### Table: density of states near the Fermi level and formation energy for crystals that contain tantalum

This table holds the density of states near the Fermi level and formation energy for 12 crystals that contain tantalum. None of it is measured: the numbers were computed with PBE, using VASP 6.6.1. The mean atomic mass column is taken from the formula, not from any of the runs.

```
crystal              DOS within 0.2 eV of the Fermi level (states/eV per atom)  formation energy (eV/atom)  mean atomic mass (u)
Hf2Ta (cubic Laves)                                                        2.1                      0.5393                179.31
Ta2Ga (P6_3/mmc)                                                           0.7                     -0.1012                143.87
Zr3Ta3Sb2 (Pmm2)                                                           1.2                     -0.1911                132.51
Ta2Mo3 (Fmmm)                                                              0.6                     -0.0579                129.95
TaNb2 (I4/mmm)                                                             1.4                     -0.0067                122.25
TaCu2 (cubic Laves)                                                        1.8                      0.1561                102.68
TaWPC (P3m1)                                                               0.9                      0.1309                101.94
HfTa2C3 (P-3m1)                                                            0.3                     -0.7996                 96.07
TaMo3As4 (P-6m2)                                                           0.4                     -0.2965                 96.06
TaNbP2 (Pmc2_1)                                                            0.4                     -0.2473                 83.95
TiTaWC3 (I4mm)                                                             0.3                     -0.5159                 74.78
TiTaSi2 (P-6m2)                                                            0.5                     -0.3755                 71.25
```

Crystals with a higher formation energy tend to have a higher density of states near the Fermi level as well, though this is a tendency and not a strict rule. Take Ta2Mo3 (formation energy -0.0579 eV/atom, density of states near the Fermi level 0.6 states/eV per atom) and Zr3Ta3Sb2 (formation energy -0.1911 eV/atom, density of states near the Fermi level 1.2 states/eV per atom). The first has the higher formation energy, but its density of states near the Fermi level is lower, which goes against the trend.